Calculated values of the longitudinal speed of sound, shear modulus and formation energy are reported for 7 crystals that contain gallium. Quantum ESPRESSO was used throughout, with PBEsol as the method.

<table>
<tr><th>crystal</th><th>longitudinal speed of sound (km/s)</th><th>shear modulus (GPa)</th><th>formation energy (eV/atom)</th></tr>
<tr><td>Ga3As2PO12 (C2)</td><td>4.06</td><td>22.13</td><td>−1.712</td></tr>
<tr><td>Ga6Sb5P (Pmm2)</td><td>4.24</td><td>32.29</td><td>−0.140</td></tr>
<tr><td>AlGa2As2P (Imm2)</td><td>5.54</td><td>44.37</td><td>−0.382</td></tr>
<tr><td>Al3Ga2As3P2 (R3m)</td><td>5.92</td><td>43.85</td><td>−0.426</td></tr>
<tr><td>ZnGa4CdO8 (F-43m)</td><td>6.48</td><td>64.20</td><td>−1.779</td></tr>
<tr><td>ScGaIn2N4 (R-3m)</td><td>6.83</td><td>107.21</td><td>−0.458</td></tr>
<tr><td>AlGa2InO6 (R3)</td><td>7.27</td><td>94.13</td><td>−2.118</td></tr>
</table>

A tendency for the longitudinal speed of sound to be higher in crystals whose shear modulus is higher can be seen in the table. A deviation is observed for AlGa2As2P compared with Al3Ga2As3P2. Its shear modulus is higher (44.37 GPa against 43.85 GPa), but its longitudinal speed of sound (5.54 km/s) is lower than that of Al3Ga2As3P2 (5.92 km/s). The longitudinal speed of sound ranges from 4.06 km/s for Ga3As2PO12 to 7.27 km/s for AlGa2InO6. A mean longitudinal speed of sound of 4.94 km/s is obtained for the 4 crystals that contain phosphorus, and one of 6.86 km/s for the remaining crystals.

These calculations do not reveal whether each of the crystals can be produced. Several of them have so far been described only on paper.